### Table of densities of states near the Fermi level for crystals that contain hafnium

We consider 11 crystals that contain hafnium. Their densities of states near the Fermi level were calculated with CP2K at the PBE level and are listed below. Structural relaxation was carried out beforehand, with rev-vdW-DF2. The mean atomic mass is included for reference. It is derived from the formula, not from the calculations.

| crystal | DOS within 0.2 eV of the Fermi level (states/eV per atom) | mean atomic mass (u) |
|---|---|---|
| HfSi3Ge2C2 (P3m1) | 0.34 | 54.00 |
| HfSiSnC (R3m) | 0.55 | 84.32 |
| HfPdSe4 (P2/m) | 0.23 | 100.13 |
| HfNbTe2Se2 (P2/m) | 0.57 | 114.09 |
| HfPtTe2S2 (Pm) | 0.16 | 115.48 |
| HfMoTe3Se (P3m1) | 0.29 | 122.70 |
| Hf3Te2Se4 (P-3m1) | 0.17 | 122.95 |
| HfVTe4 (P2/m) | 0.50 | 123.31 |
| HfNbTe4 (P2/m) | 0.57 | 130.30 |
| HfMoTe4 (P-6m2) | 0.29 | 130.81 |
| HfTaTe4 (P2/m) | 0.51 | 144.97 |

Sorting the crystals by density of states near the Fermi level gives no recognizable order in the mean atomic mass. Along HfVTe4 0.50 states/eV per atom, HfNbTe4 0.57 states/eV per atom, HfTaTe4 0.51 states/eV per atom, where one element descends its group, the density of states near the Fermi level does not move steadily up or down.